## Table of mean nearest-neighbour distance and density for crystals that contain selenium

My calculations with LDA in SIESTA gave the mean nearest-neighbour distance and density of the 18 crystals that contain selenium shown in the table. I added the mean atomic mass for comparison. It is taken from the formula and is not an output of the calculations.

| crystal | structure | mean nearest-neighbour distance (Å) | mean atomic mass (u) | density (g/cm³) |
|---|---|---|---|---|
| W4Te3Se5 | P3m1 | 2.584 | 126.1 | 9.89 |
| ReWSe4 | P-6m2 | 2.532 | 114.3 | 9.73 |
| CdHgSeS | R3m | 2.541 | 106.0 | 6.66 |
| InSe | C2/m | 2.668 | 96.9 | 6.53 |
| NbMoSe4 | P-6m2 | 2.559 | 84.1 | 6.88 |
| Zn5Te4Se | R3m | 2.539 | 91.6 | 5.88 |
| NbMoSe2S2 | P-6m2 | 2.491 | 68.5 | 6.01 |
| LiAl2AgSe4 | I-4 | 2.429 | 60.6 | 4.37 |
| W2Te3Se | Imm2 | 2.661 | 138.2 | 9.87 |
| CdCu2GeSe4 | I-42m | 2.417 | 78.5 | 5.77 |
| W4Te7Se | Pm | 2.718 | 142.3 | 9.88 |
| MoSeS | P3m1 | 2.448 | 69.0 | 6.32 |
| Ba2MgWSe6 | Fm-3m | 2.695 | 95.7 | 6.29 |
| NaLiSe | half-Heusler | 2.749 | 36.3 | 2.83 |
| Na2MgSe2 | Ibam | 2.660 | 45.6 | 3.14 |
| W4Te7Se | P3m1 | 2.693 | 142.3 | 9.94 |
| Ba3CaRu2Se9 | P-3m1 | 2.669 | 91.0 | 5.86 |
| PtSn2Se6 | P-3m1 | 2.664 | 100.7 | 7.25 |

At the top of the range for density is W4Te7Se (P3m1) with 9.94 g/cm³, and at the bottom is NaLiSe with 2.83 g/cm³. In general I found that a higher mean atomic mass goes together with a higher density, but not in every case. An example that breaks the pattern is Zn5Te4Se compared with MoSeS. Its mean atomic mass (91.6 u) is higher than that of MoSeS (69.0 u), and still its density (5.88 g/cm³) is lower than the 6.32 g/cm³ of MoSeS. I found that Zn5Te4Se is the less dense crystal even though its atoms are heavier than those of MoSeS. This is because each atom in Zn5Te4Se takes up 25.88 Å³, while in MoSeS it takes up 18.14 Å³. As density is mean atomic mass over volume per atom, the extra room is the reason. I split the table into the 6 crystals that contain tungsten and the rest. The first group has a mean density of 9.27 g/cm³, the second one of 5.62 g/cm³. I should mention that volumes from LDA are usually slightly smaller than measured, which makes the densities slightly too high.